### Crystals with the zinc-blende structure: shear modulus, lattice parameter a, formation energy and transverse speed of sound

The table below has 16 crystals with the zinc-blende structure in it. The columns are shear modulus, lattice parameter a, formation energy and transverse speed of sound. None of it is measured. It all comes from PET-OMat-S runs in UPET 0.3.1.

```
crystal	shear modulus (GPa)	a (Å)	formation energy (eV/atom)	transverse speed of sound (km/s)
CdTe	12.67	6.63	-0.462	1.521
MgTe	8.61	6.51	-0.881	1.535
HgTe	17.59	6.67	-0.161	1.547
HgS	17.30	6.00	-0.124	1.554
MgSe	15.52	6.00	-1.251	2.210
ZnSe	27.72	5.74	-0.712	2.338
InP	30.76	5.96	-0.232	2.593
BeTe	39.44	5.67	-0.380	2.812
FeN	56.63	4.23	-0.210	3.034
AlAs	39.96	5.73	-0.481	3.336
BeSe	53.21	5.18	-0.810	3.557
SiGe	53.28	5.60	0.026	3.739
ScN	48.98	4.90	-1.666	3.831
AlP	47.55	5.51	-0.629	4.543
BeS	64.97	4.88	-1.083	5.257
AlN	125.27	4.40	-1.447	6.265
```

Put the transverse speed of sound next to the shear modulus. Mostly, when one goes up, so does the other. But look at AlP and FeN. AlP has the higher transverse speed of sound, 4.543 km/s against 3.034 km/s. Yet its shear modulus is lower: 47.55 GPa against 56.63 GPa.

There are 3 crystals here that contain aluminium. On average their transverse speed of sound is 4.715 km/s, against 2.733 km/s for the remaining ones. Take BeS 5.257 km/s, BeSe 3.557 km/s, BeTe 2.812 km/s. One element swaps for the next one down the group. The transverse speed of sound falls each time.